Current results on minimum direct gaps for crystals that contain oxygen

I have now computed minimum direct gaps for 8 crystals that contain oxygen with revPBE+D3(BJ), running CP2K 2026.2, and the results are collected in the following table. The crystal structures used here had already been relaxed with PBE before I ran these calculations. The mean atomic mass in the table is not a calculated result. It follows directly from the formula of each crystal.

\begin{tabular}{lrr}
\hline
crystal & mean atomic mass (u) & minimum direct gap (eV) \\
\hline
Mg7ZnO8 (P2/m) & 22.72 & 3.668 \\
Mg5ZnO6 (C2/m) & 23.57 & 3.530 \\
GaInO3 (C2/m) & 46.51 & 1.541 \\
CaGe2O5 (P-1) & 33.17 & 2.402 \\
Mg6ZnO7 (R-3m) & 23.09 & 3.328 \\
MgZnIn4O8 (F-43m) & 48.35 & 1.511 \\
Rb2PbO3 (Cmc2\_1) & 71.02 & 1.452 \\
NaHO (Cmcm) & 13.33 & 3.027 \\
\hline
\end{tabular}

I see a general tendency for a higher mean atomic mass to go with a smaller minimum direct gap. The trend fails for Mg5ZnO6 and NaHO. Mg5ZnO6 leads in mean atomic mass, 23.57 u to 13.33 u, and yet its minimum direct gap of 3.530 eV is larger than the 3.027 eV of NaHO. Among these results, Rb2PbO3 has the smallest minimum direct gap (1.452 eV) and Mg7ZnO8 the largest minimum direct gap (3.668 eV).